## Computed density of states near the Fermi level, degree of spin polarisation near the Fermi level and maximum atomic spin moment of crystals that contain silver

The table gives density of states near the Fermi level, degree of spin polarisation near the Fermi level and maximum atomic spin moment of 8 crystals that contain silver. These are calculated values, obtained with PBEsol in Quantum ESPRESSO. The input structures had already been relaxed using PBE. The mean atomic mass is not a calculated result. It follows from the formula.

\begin{tabular}{lrrrr}
\hline
crystal & mean atomic mass (u) & DOS within 0.2 eV of the Fermi level (states/eV per atom) & degree of spin polarisation (\%) & max. spin moment of an atom (μB) \\
\hline
K2CoAgF6 (Fm-3m) & 35.90 & 1.0 & 71.40 & 2.723 \\
CoAgO2 (P4/mmm) & 49.70 & 1.0 & 68.13 & 2.562 \\
CoAg (P-3m1) & 83.40 & 0.6 & 47.76 & 1.825 \\
NiAg (R-3m) & 83.28 & 1.1 & 57.10 & 0.369 \\
Fe2Ag3Pd3 (P4mm) & 94.32 & 1.3 & 75.97 & 3.299 \\
NiAg2O2 (R-3m) & 61.29 & 0.5 & 46.88 & 0.379 \\
Ni3Ag (Fm-3m) & 70.99 & 1.6 & 76.88 & 0.634 \\
MnAl2Ag (P4/mmm) & 54.19 & 0.5 & 7.93 & 2.094 \\
\hline
\end{tabular}

The degree of spin polarisation near the Fermi level ranges from 7.93 % for MnAl2Ag to 76.88 % for Ni3Ag. Crystals with a higher density of states near the Fermi level mostly have a higher degree of spin polarisation near the Fermi level as well. The trend fails for NiAg and K2CoAgF6. Of the two, NiAg has the higher density of states near the Fermi level, at 1.1 states/eV per atom against 1.0 states/eV per atom. Yet its degree of spin polarisation near the Fermi level of 57.10 % is lower than the 71.40 % of K2CoAgF6.